### The electron affinity, band gap and ionisation energy of films with (001) faces

For 11 films with (001) faces, the electron affinity, band gap and ionisation energy were calculated with r2SCAN using VASP, and the results are collected in the table below.

```
crystal         crystal structure    film  electron affinity (eV)  band gap (eV)  ionisation energy (eV)
NaBiF6(001)                 Fm-3m   8.6 Å                    6.77            3.8                  10.569
Ge2SnO6(001)                 C2/c   7.9 Å                    5.89            1.6                   7.472
Ga2O3(001)                   C2/m  16.9 Å                    5.36            1.7                   7.067
RuS2(001)                    Pnnm  14.4 Å                    4.70            0.3                   5.001
BaMoS4(001)                I4_1/a  16.2 Å                    4.62            1.4                   6.022
GaAs(001)                    Pa-3  10.4 Å                    4.14            0.9                   5.032
CaSe(001)               rock salt  14.7 Å                    2.36            2.6                   4.997
Na4ZnCdS4(001)               I222  10.9 Å                    2.31            2.8                   5.081
BaSe(001)               rock salt   6.7 Å                    1.81            2.6                   4.391
BaBr2(001)                   Pnma  19.7 Å                    1.59            4.9                   6.517
SrH2(001)                    Pnma  14.4 Å                    1.00            3.6                   4.560
```

The ionisation energy and the electron affinity tend to increase together: crystals with a higher ionisation energy mostly show a larger electron affinity. Compared with RuS2(001), BaBr2(001) has the higher ionisation energy (6.517 eV against 5.001 eV) and nevertheless the smaller electron affinity (1.59 eV against 4.70 eV), contrary to the tendency. A similar ionisation energy, 5.001 eV for RuS2(001) and 5.081 eV for Na4ZnCdS4(001), does not imply a similar electron affinity: the values are 4.70 eV and 2.31 eV.